### Volume per atom, bulk modulus and band gap for crystals that contain selenium

I computed volume per atom, bulk modulus and band gap for 6 crystals that contain selenium with PBE, using GPAW. The results are in the table.

```
crystal	volume per atom (Å³)	bulk modulus (GPa)	band gap (eV)
LiGaSeS (P3m1)	18.263	52.34	0.86
GeSe (R3m)	23.476	36.49	0.48
CdPb2Se3 (P-3m1)	27.638	50.04	0.51
GePb3Se4 (Pm-3m)	28.328	49.16	0.00
SnPb3Se4 (P4/mmm)	29.332	47.64	0.00
CdHg2Se3 (P3m1)	30.400	43.70	0.00
```

Crystals with a larger band gap mostly have a smaller volume per atom. One exception: CdPb2Se3 has a larger band gap than GeSe, 0.51 eV against 0.48 eV, but its volume per atom is larger, 27.638 Å³ against 23.476 Å³.